Calculated formation energy and Fermi velocity of crystals that contain silicon

The table below gives the formation energy and Fermi velocity of 6 crystals that contain silicon, all calculated with r2SCAN in VASP 6.6.1.

| crystal | formation energy (eV/atom) | mean Fermi velocity (×10⁵ m/s) |
|---|---|---|
| WSiC (I4mm) | 0.532 | 5.0 |
| GaSi (zinc blende) | 0.324 | 8.0 |
| NiSi (rock salt) | 0.113 | 8.4 |
| MgSiSb2 (R3m) | 0.035 | 3.5 |
| SrSi2 (P6/mmm) | −0.354 | 6.7 |
| HfSi (Cmmm) | −0.448 | 5.4 |

No crystal in the table exceeds the formation energy of WSiC, which is 0.532 eV/atom, and none falls below that of HfSi, which is −0.448 eV/atom. The Fermi velocity and the formation energy show no clear relation in this table.